A table of crystals that contain nickel with their volume per atom, maximum atomic spin moment and band gap on the k-point mesh

We calculated the volume per atom, maximum atomic spin moment and band gap on the k-point mesh of 7 crystals that contain nickel with PBE+U in VASP 6.6.1, and the table collects the results. Gaps under 0.1 eV are given as zero.

<table>
<tr><th>crystal</th><th>volume per atom (Å³)</th><th>max. spin moment of an atom (μB)</th><th>gap on the k-point mesh (eV)</th></tr>
<tr><td>LiNiRhO4 (Imma)</td><td>10.79</td><td>1.6</td><td>0.00</td></tr>
<tr><td>Cs2Ni3AgF12 (R-3m)</td><td>16.13</td><td>1.7</td><td>0.00</td></tr>
<tr><td>Ba5V3Ni2O15 (P-3m1)</td><td>13.68</td><td>1.7</td><td>0.00</td></tr>
<tr><td>TiNi4SiO8 (F-43m)</td><td>10.11</td><td>1.8</td><td>3.14</td></tr>
<tr><td>NiBiO2F2 (C2/c)</td><td>13.28</td><td>1.9</td><td>0.25</td></tr>
<tr><td>V3Cd2NiO8 (P-1)</td><td>12.23</td><td>1.9</td><td>1.03</td></tr>
<tr><td>K4Fe2NiO6 (C2/m)</td><td>17.54</td><td>3.0</td><td>2.18</td></tr>
</table>

Comparing any two crystals, the one with the larger maximum atomic spin moment usually has the larger band gap on the k-point mesh too. The tendency does not hold for NiBiO2F2 and TiNi4SiO8. Although NiBiO2F2 has the larger maximum atomic spin moment, 1.9 μB compared with 1.8 μB, its band gap on the k-point mesh of 0.25 eV is smaller than the 3.14 eV of TiNi4SiO8. Of all entries, K4Fe2NiO6 has the largest maximum atomic spin moment (3.0 μB) and LiNiRhO4 has the smallest (1.6 μB).

Whether every crystal listed here can actually be made is not settled by these calculations, and some are purely hypothetical.